We calculated the change in volume per atom and substitution energy of 11 aluminium-doped crystals with PET-OMat-S in UPET. The results are collected in the table below.

```
crystal     crystal structure                      defect  change in volume (%)  substitution energy (eV)
CdCN2                    R-3m  Al-doped, cell of 64 atoms                   1.8                     2.225
MnBe2Co               Heusler  Al-doped, cell of 32 atoms                   1.5                     0.579
Si3Sn3N8                   C2  Al-doped, cell of 28 atoms                   1.4                     0.049
FeCoNi                   Imm2  Al-doped, cell of 27 atoms                   0.6                    -1.007
ZrTiSi2Ge2                 C2  Al-doped, cell of 36 atoms                   0.5                     0.243
Nb3Ge                   Pm-3n  Al-doped, cell of 32 atoms                   0.3                     0.439
Ge3N4                   Fd-3m  Al-doped, cell of 28 atoms                   0.1                    -1.452
Y2ScInN4                I-4m2  Al-doped, cell of 32 atoms                  -1.3                    -1.758
SiGe2Sn                  P3m1  Al-doped, cell of 32 atoms                  -1.5                    -0.110
GeSn              zinc blende  Al-doped, cell of 32 atoms                  -1.5                    -0.009
CaZnF4                   Cmmm  Al-doped, cell of 24 atoms                  -2.1                     2.890
```

There is no clear trend linking the substitution energy to the change in volume per atom in this set of crystals. Of all crystals in the table, Al-doped CdCN2 has the largest change in volume per atom and Al-doped CaZnF4 the smallest. All defects here carry no charge. Their energies refer to atoms exchanged with the pure elements.